Each row gives Fermi velocity and lattice parameter a for one of 10 crystals of the CdI2 type. The numbers were calculated with r2SCAN+D3(BJ), using GPAW.

\begin{tabular}{lrr}
\hline
crystal & mean Fermi velocity (×10⁵ m/s) & a (Å) \\
\hline
CuCl2 & 1.24 & 3.49 \\
VSe2 & 2.98 & 3.33 \\
VS2 & 3.04 & 3.18 \\
TiSe2 & 3.26 & 3.54 \\
HfTe2 & 3.67 & 3.97 \\
ZrTe2 & 3.98 & 3.98 \\
TiTe2 & 4.05 & 3.77 \\
MgSe2 & 4.26 & 4.06 \\
PdSe2 & 5.46 & 3.75 \\
SnTe2 & 8.19 & 4.27 \\
\hline
\end{tabular}

- Of all entries, SnTe2 has the largest lattice parameter a, 4.27 Å. VS2 has the smallest one, 3.18 Å.
- A higher Fermi velocity mostly goes with a larger lattice parameter a here.
- PdSe2 and ZrTe2 go against this tendency. PdSe2 has the higher Fermi velocity (5.46 ×10⁵ m/s against 3.98 ×10⁵ m/s), but its lattice parameter a is smaller (3.75 Å against 3.98 Å).
- The comparison of VS2 with CuCl2 gives one more exception. Here VS2 has the higher Fermi velocity of the two, at 3.04 ×10⁵ m/s compared with 1.24 ×10⁵ m/s. But VS2 has a smaller lattice parameter a, at 3.18 Å compared with 3.49 Å for CuCl2.
- Along TiTe2 3.77 Å, ZrTe2 3.98 Å, HfTe2 3.97 Å, the steps down the group do not all shift the lattice parameter a the same way.
- The mean lattice parameter a is 4.00 Å for the 4 crystals that contain tellurium. It is 3.56 Å for all other entries.